For 10 crystals of space group Cm that contain sulfur, the band gap, effective electron mass and effective hole mass were calculated with PBE using VASP, and the results are given below.

```
crystal       band gap (eV)  electron mass (mₑ)  hole mass (mₑ)
Mg3Hg3Se5S            0.319               0.049            0.14
Cd12TeSe9S2           0.594               0.064            0.18
MgCd5Te3Se2S          0.529               0.082            0.22
ZnCdSeS               0.989               0.105            0.30
Mg2Zn2Cd2S5O          1.294               0.198            0.56
Ge5Te4S               0.577               0.223            0.26
CuAg2TeS3I            0.729               0.253            0.82
Ge4SN4O               2.253               0.278            2.12
SiGeSN2               2.874               0.450            1.52
In4Te2SeS             0.460               0.760            0.31
```

- Of all entries, In4Te2SeS has the largest effective electron mass, 0.760 mₑ, and Mg3Hg3Se5S the smallest, 0.049 mₑ.
- Most crystals with a larger effective electron mass also show a larger effective hole mass, although the pattern is not strict.
- The tendency does not hold for In4Te2SeS and CuAg2TeS3I. With 0.760 mₑ against 0.253 mₑ, In4Te2SeS leads in effective electron mass, while its effective hole mass of 0.31 mₑ is smaller than the 0.82 mₑ of CuAg2TeS3I.
- The mean effective electron mass is 0.112 mₑ among the 4 crystals that contain cadmium and 0.336 mₑ among the others.